Calculated defect formation energy, maximum shift of a host atom and outward shift of the neighbours for point defects in crystals that contain silicon

The table lists defect formation energy, maximum shift of a host atom and outward shift of the neighbours for 17 point defects in crystals that contain silicon. I calculated every value with PBEsol, running GPAW 26.7.0.

| crystal | crystal structure | defect | defect formation energy (eV) | max. shift of a host atom (Å) | mean outward shift of neighbours (Å) |
|---|---|---|---|---|---|
| VSiC2 | P6_3mc | Si-on-C antisite (next to 3 Si and 1 V), cell of 32 atoms | 2.39 | 0.90 | 0.307 |
| WSiC2 | R3m | Si vacancy, cell of 27 atoms | 3.93 | 0.30 | 0.279 |
| Si5PbC6 | P3m1 | Si-on-C antisite (site 2 of 6), cell of 36 atoms | 2.74 | 0.29 | 0.272 |
| SiC | Amm2 | Si vacancy (next to 3 C), +3% biaxial strain in the (001) plane, cell of 31 atoms | 4.51 | 0.39 | 0.255 |
| Si4GeC3 | P-43m | Ge-on-Si antisite, cell of 32 atoms | 0.78 | 0.08 | 0.077 |
| Si5GeN8 | Pm | Si vacancy (site 1 of 5), cell of 27 atoms | 11.83 | 0.16 | 0.074 |
| Si2Ge3Sn | I-4m2 | Ge-on-Si antisite, cell of 30 atoms | -0.08 | 0.05 | 0.045 |
| W2MoSi6 | Fmmm | Si vacancy (next to 3 Mo, 5 Si and 2 W), cell of 26 atoms | 3.03 | 0.13 | -0.006 |
| W4Si5Ge3 | Pm | Si vacancy (site 5 of 5), cell of 23 atoms | 2.46 | 0.18 | -0.031 |
| HfSi | Pnma | Si-on-Hf antisite, cell of 32 atoms | 2.16 | 0.15 | -0.039 |
| SiGe11 | P3m1 | Si-on-Ge antisite (site 7 of 11), cell of 36 atoms | -0.06 | 0.04 | -0.040 |
| SnSiO4 | Cmmm | O vacancy (next to 1 Si and 2 Sn), +1% biaxial strain in the (001) plane, cell of 23 atoms | 3.75 | 0.22 | -0.101 |
| CrSiTe3 | – | Cr-on-Si antisite, sheet, cell of 30 atoms | 1.35 | 0.57 | -0.106 |
| SiGe | P6_3/mmc | Ge vacancy, cell of 31 atoms | 3.05 | 0.40 | -0.171 |
| Si | P6_3/mmc | Si vacancy, cell of 35 atoms | 3.35 | 0.35 | -0.216 |
| SiGe3 | P3m1 | Si vacancy (site 2 of 2), cell of 31 atoms | 2.13 | 0.56 | -0.222 |
| Si4Ge5Sn | R3m | Si vacancy (site 2 of 4), cell of 29 atoms | 2.48 | 0.42 | -0.285 |

No clear link shows up between the maximum shift of a host atom and the defect formation energy in this set. Of all the crystals here, the Si-on-C antisite in VSiC2 has the largest maximum shift of a host atom (0.90 Å) and the Si-on-Ge antisite in SiGe11 the smallest (0.04 Å).

The defect energies are for neutral defects, with atoms exchanged with the pure elements.